## Table of lattice parameter a, elastic constant C12, formation energy and elastic constant C44 for crystals of space group P3m1 that contain carbon

Listed here are 9 crystals of space group P3m1 that contain carbon with their lattice parameter a, elastic constant C12, formation energy and elastic constant C44. The values come from calculations with LDA, run in CP2K.

```
crystal  a (Å)  C12 (GPa)  formation energy (eV/atom)  C44 (GPa)
B2TeC     3.10         34                        0.85         15
Ge7C      3.77         52                        0.36         53
Si3Sn2C   3.82         53                        0.40         45
Si5C      3.54         55                        0.28         61
GeSn2C    3.84         55                        0.73         39
SiGePbC   3.73         57                        0.62         43
Si3C      3.35         60                        0.30         71
SiPbC2    3.34         90                        0.81         94
Si3PbC4   3.20        100                        0.34        124
```

The elastic constant C12 and the elastic constant C44 mostly rise together in this table. GeSn2C runs against this tendency: its elastic constant C12 of 55 GPa is higher than that of Ge7C (52 GPa), yet its elastic constant C44, 39 GPa, is lower than the 53 GPa of Ge7C. The elastic constant C44 ranges from 15 GPa for B2TeC to 124 GPa for Si3PbC4. The 3 crystals that contain lead have a mean elastic constant C44 of 87 GPa. The others average 47 GPa.